### Poisson's ratio and minimum optical phonon frequency of crystals that contain oxygen

The table lists Poisson's ratio and minimum optical phonon frequency for 17 crystals that contain oxygen. All values were calculated with MACE-MPA-0+D3(BJ) in MACE.

| crystal | structure | Poisson's ratio | min. optical phonon at Γ (cm⁻¹) |
|---|---|---|---|
| Ba3Hf2SnO9 | P4/mmm | 0.2450 | 68.7 |
| Ba3ZrHf2O9 | Cmmm | 0.2509 | 80.5 |
| Lu2Si2O7 | P2_1/m | 0.2607 | 83.6 |
| Al4GeO8 | C2/m | 0.2630 | 158.8 |
| P8Se11O | P1 | 0.2851 | 21.8 |
| Ta2Zn2O7 | Fd-3m | 0.2851 | -121.3 |
| ZnCdH4O4 | P2/m | 0.3008 | 42.8 |
| Zr3HfO8 | P1 | 0.3041 | 93.3 |
| NaPO3 | R-3c | 0.3042 | 86.8 |
| Yb2SO | P4/mmm | 0.3101 | -67.9 |
| Ga2InCuO4 | P-6m2 | 0.3124 | 49.6 |
| ScInO3 | R-3 | 0.3134 | 137.3 |
| Y2GaInO6 | P-6m2 | 0.3263 | 47.1 |
| InPO4 | I4_1/amd | 0.3277 | 95.6 |
| ScAlCu2O4 | C2/m | 0.3321 | 94.3 |
| Si2SnCO8 | Imm2 | 0.3824 | 71.6 |
| ZrTiPb2O6 | Fm-3m | 0.4436 | -146.8 |

No crystal here exceeds Al4GeO8 in minimum optical phonon frequency, at 158.8 cm⁻¹. None falls below ZrTiPb2O6, at -146.8 cm⁻¹. Knowing the minimum optical phonon frequency of a crystal here says little about its Poisson's ratio.

A negative frequency in this table stands for an imaginary frequency. An imaginary frequency means the structure is not stable in this form.